Calculated maximum atomic spin moment and gap between filled and empty levels of point defects in crystals that contain selenium

Calculated maximum atomic spin moment and gap between filled and empty levels are given for 6 point defects in crystals that contain selenium, using HISS as implemented in the unnamed plane-wave code. Prior to these calculations, the geometries were relaxed using HSE06.

\begin{tabular}{lrrrr}
\hline
crystal & crystal structure & defect & max. spin moment of an atom (μB) & gap between filled and empty levels (eV) \\
\hline
Mg2GaCuSe4 & I-42m & Cl-doped, cell of 40 atoms & 0.3 & 1.0 \\
ScSiSe3 & – & Tl-doped, sheet, cell of 40 atoms & 0.2 & 1.3 \\
Ga2TeSe2 & I4\_1md & As-doped, cell of 30 atoms & 0.5 & 1.6 \\
Ga2SeS2 & I4\_1md & Ga vacancy, cell of 39 atoms & 0.4 & 2.2 \\
BaSc2Se4O12 & P-1 & Fe-doped, cell of 38 atoms & 3.1 & 3.5 \\
MgSe & zinc blende & far pair of Mn dopants, cell of 54 atoms & 4.6 & 3.8 \\
\hline
\end{tabular}

The largest gap between filled and empty levels in the table belongs to MgSe (far pair of Mn dopants) (3.8 eV), the smallest to Cl-doped Mg2GaCuSe4 (1.0 eV). The data show a tendency for maximum atomic spin moment to be larger where gap between filled and empty levels is larger.

For Tl-doped ScSiSe3 and Cl-doped Mg2GaCuSe4, the trend is reversed: 1.3 eV against 1.0 eV in gap between filled and empty levels, but 0.2 μB against 0.3 μB in maximum atomic spin moment, so the maximum atomic spin moment of Tl-doped ScSiSe3 is smaller. Crystals that contain gallium (3 in total) have a mean gap between filled and empty levels of 1.6 eV, against 2.9 eV for the others.